**Gap between filled and empty levels and maximum atomic spin moment of point defects in crystals that contain gallium**

So what we're looking at is gap between filled and empty levels and maximum atomic spin moment for 7 point defects in crystals that contain gallium, all calculated with SCAN in VASP. One thing to keep in mind: the structures were relaxed beforehand with a different method, PBE.

| crystal | crystal structure | defect | gap between filled and empty levels (eV) | max. spin moment of an atom (μB) |
|---|---|---|---|---|
| Ga2In3As4P | R3m | In vacancy (next to 3 As and 1 P), cell of 29 atoms | 0.00 | 0.14 |
| AlGa5N6 | P31m | Al interstitial, cell of 37 atoms | 0.00 | 0.20 |
| ScGaO3 | R-3 | Sn-doped, cell of 40 atoms | 0.16 | 0.34 |
| Al3GaO6 | R3 | 8.33% Sn | 0.13 | 0.36 |
| ScAlGa2N4 | R3m | Ga vacancy (site 2 of 2), +0.8% biaxial strain in the (0001) plane, cell of 31 atoms | 0.00 | 0.38 |
| AlGaInN3 | Pmm2 | In vacancy (site 2 of 2), cell of 23 atoms | 0.44 | 0.53 |
| GaInO3 | R-3 | In vacancy, cell of 39 atoms | 0.18 | 0.56 |

Among these crystals, the In vacancy in GaInO3 has the largest maximum atomic spin moment, 0.56 μB, while the In vacancy in Ga2In3As4P has the smallest, 0.14 μB. There's a tendency here. Where the maximum atomic spin moment is larger, the gap between filled and empty levels is usually larger as well. Not every crystal fits, though. The Ga vacancy in ScAlGa2N4 has a maximum atomic spin moment of 0.38 μB against 0.34 μB for Sn-doped ScGaO3, but its gap between filled and empty levels, at 0.00 eV, is smaller than the 0.16 eV of Sn-doped ScGaO3.